Overview of the calculated mean nearest-neighbour distance, minimum direct gap and surface energy of films with (110) faces that contain tellurium

The mean nearest-neighbour distance, minimum direct gap and surface energy reported here for 9 films with (110) faces that contain tellurium are calculated values. They were obtained with GPAW 26.7.0, using PBE.

| crystal | crystal structure | film | mean nearest-neighbour distance (Å) | minimum direct gap (eV) | surface energy (J/m²) |
|---|---|---|---|---|---|
| GaCuTe2(110) | I-42d | 6.5 Å | 2.57 | 0.85 | 0.29 |
| ZnTe(110) | zinc blende | 13.1 Å | 2.63 | 1.56 | 0.25 |
| HfGeTe4(110) | Cmc2_1 | 7.7 Å | 2.73 | 0.50 | 0.49 |
| LiInTe2(110) | I-42d | 6.9 Å | 2.74 | 1.66 | 0.29 |
| Li2Te(110) | antifluorite | 11.5 Å | 2.77 | 2.75 | 0.32 |
| MgTe(110) | zinc blende | 16.1 Å | 2.78 | 2.45 | 0.32 |
| HgTe(110) | zinc blende | 11.7 Å | 2.83 | 0.41 | 0.12 |
| Ba2Te3(110) | I4_1md | 4.7 Å | 3.11 | 1.32 | 0.24 |
| BaTe(110) | rock salt | 7.5 Å | 3.48 | 0.91 | 0.54 |

With 2.75 eV, Li2Te(110) has the largest minimum direct gap of all crystals in the table, whereas the minimum direct gap of HgTe(110) is smallest, at 0.41 eV. For the crystals in the table, the surface energy gives no clear indication of the minimum direct gap.